For 8 oxygen vacancies in crystals that contain oxygen, the outward shift of the neighbours and maximum shift of a host atom were computed at the PET-OMAD-S level with UPET 0.3.1. The table gives the results.

```
crystal    crystal structure                                      defect  mean outward shift of neighbours (Å)  max. shift of a host atom (Å)
LiInO                 P4/mmm                 O vacancy, cell of 23 atoms                                  0.17                          0.206
ZrHfO4                 P-4m2  O vacancy (next to 2 Hf), cell of 23 atoms                                 -0.05                          0.086
IrWO6                 P4/mmm  O vacancy (next to 2 Ir), cell of 31 atoms                                  0.16                          0.165
TiO2                P6_3/mmc   O vacancy (site 2 of 2), cell of 35 atoms                                 -0.13                          0.209
HfTiPb2O6               P4mm  O vacancy (next to 1 Hf), cell of 29 atoms                                  0.24                          0.535
HfWO4                 P4/mmm                 O vacancy, cell of 23 atoms                                 -0.09                          0.472
ReWO6                 P4/mmm   O vacancy (next to 2 W), cell of 31 atoms                                  0.07                          0.132
Al2GaInO6                 R3   O vacancy (site 2 of 2), cell of 39 atoms                                 -0.03                          0.317
```

At the top of the outward shift of the neighbours range stands the O vacancy in HfTiPb2O6 with 0.24 Å. At the bottom stands the O vacancy in TiO2 with -0.13 Å. We find no clear link between the outward shift of the neighbours and the maximum shift of a host atom for this set of crystals.